## Density, band gap and lattice parameter a of crystals of space group P3m1 that contain sulfur

This page lists the density, band gap and lattice parameter a of 9 crystals of space group P3m1 that contain sulfur. I calculated all values with WC in SIESTA 5.4.2.

| crystal | density (g/cm³) | band gap (eV) | a (Å) |
|---|---|---|---|
| MgHg2Se2S | 8.08 | 0.0 | 3.91 |
| Cd3HgTe2S2 | 6.13 | 0.0 | 4.34 |
| Sn2SeS | 5.41 | 0.0 | 4.03 |
| Cu2SeS | 5.29 | 0.0 | 3.67 |
| AlAgS2 | 4.54 | 1.7 | 3.51 |
| CdZnS2 | 4.52 | 1.5 | 3.96 |
| ScCuS2 | 4.05 | 0.8 | 3.71 |
| MgCdS2 | 3.51 | 2.0 | 4.08 |
| NaLiS2 | 2.02 | 1.0 | 4.26 |

Density ranges from 2.02 g/cm³ for NaLiS2 up to 8.08 g/cm³ for MgHg2Se2S. I see a general tendency for a larger band gap to go with a lower density.

AlAgS2 does not fit the trend. Compared with ScCuS2, its band gap is larger (1.7 eV against 0.8 eV), while its density is higher (4.54 g/cm³ against 4.05 g/cm³). The 3 crystals that contain selenium have a mean density of 6.26 g/cm³. The others average 4.13 g/cm³.